## Table of minimum direct gap and formation energy for crystals of space group Ibam

We calculated the minimum direct gap and formation energy of 18 crystals of space group Ibam with PBE, using VASP, and list them in the following table. The mean atomic mass was obtained from the formula of each crystal, not calculated.

```json
[
  {"crystal": "KAuS5", "mean atomic mass (u)": 56.6, "minimum direct gap (eV)": 1.8, "formation energy (eV/atom)": -0.35},
  {"crystal": "Sr2I2O", "mean atomic mass (u)": 89.0, "minimum direct gap (eV)": 3.3, "formation energy (eV/atom)": -2.24},
  {"crystal": "Sr2SBr2", "mean atomic mass (u)": 73.4, "minimum direct gap (eV)": 3.1, "formation energy (eV/atom)": -2.08},
  {"crystal": "ZnSnO3", "mean atomic mass (u)": 46.4, "minimum direct gap (eV)": 1.4, "formation energy (eV/atom)": -1.34},
  {"crystal": "Sr2TeCl2", "mean atomic mass (u)": 74.7, "minimum direct gap (eV)": 2.6, "formation energy (eV/atom)": -2.05},
  {"crystal": "ZnGeO3", "mean atomic mass (u)": 37.2, "minimum direct gap (eV)": 2.3, "formation energy (eV/atom)": -1.54},
  {"crystal": "ZnSiO3", "mean atomic mass (u)": 28.3, "minimum direct gap (eV)": 3.5, "formation energy (eV/atom)": -2.25},
  {"crystal": "Sr2SI2", "mean atomic mass (u)": 92.2, "minimum direct gap (eV)": 3.2, "formation energy (eV/atom)": -1.86},
  {"crystal": "K2TiAs2", "mean atomic mass (u)": 55.2, "minimum direct gap (eV)": 0.3, "formation energy (eV/atom)": -0.65},
  {"crystal": "K2CdAu4S4", "mean atomic mass (u)": 100.6, "minimum direct gap (eV)": 2.1, "formation energy (eV/atom)": -0.59},
  {"crystal": "K2GeAs2", "mean atomic mass (u)": 60.1, "minimum direct gap (eV)": 0.9, "formation energy (eV/atom)": -0.40},
  {"crystal": "KAuTe5", "mean atomic mass (u)": 124.9, "minimum direct gap (eV)": 0.5, "formation energy (eV/atom)": -0.26},
  {"crystal": "Sr2SCl2", "mean atomic mass (u)": 55.6, "minimum direct gap (eV)": 3.2, "formation energy (eV/atom)": -2.23},
  {"crystal": "K2PbAs2", "mean atomic mass (u)": 87.0, "minimum direct gap (eV)": 0.5, "formation energy (eV/atom)": -0.27},
  {"crystal": "Na2ZnS2", "mean atomic mass (u)": 35.1, "minimum direct gap (eV)": 2.4, "formation energy (eV/atom)": -0.98},
  {"crystal": "KAuO5", "mean atomic mass (u)": 45.2, "minimum direct gap (eV)": 1.8, "formation energy (eV/atom)": -0.21},
  {"crystal": "Ba2I2O", "mean atomic mass (u)": 108.9, "minimum direct gap (eV)": 3.3, "formation energy (eV/atom)": -2.26},
  {"crystal": "Na2CdAu4S4", "mean atomic mass (u)": 97.7, "minimum direct gap (eV)": 1.9, "formation energy (eV/atom)": -0.50}
]
```

Of all entries, ZnSiO3 has the largest minimum direct gap, at 3.5 eV, and K2TiAs2 the smallest minimum direct gap, at 0.3 eV. In most cases, the higher the formation energy, the smaller the minimum direct gap. Exceptions exist. One is KAuO5, whose formation energy of -0.21 eV/atom is higher than the -0.65 eV/atom of K2TiAs2, while its minimum direct gap of 1.8 eV is larger than the 0.3 eV of K2TiAs2. K2CdAu4S4 and ZnSnO3 likewise deviate from the trend. With -0.59 eV/atom, the formation energy of K2CdAu4S4 is higher than the -1.34 eV/atom of ZnSnO3, but the minimum direct gap of K2CdAu4S4 is larger: 2.1 eV against 1.4 eV. Averaged over the 3 crystals that contain arsenic, the minimum direct gap is 0.6 eV, against 2.4 eV for the rest. In the series ZnSiO3 3.5 eV, ZnGeO3 2.3 eV, ZnSnO3 1.4 eV, one element moves down its group, and the minimum direct gap decreases with every step.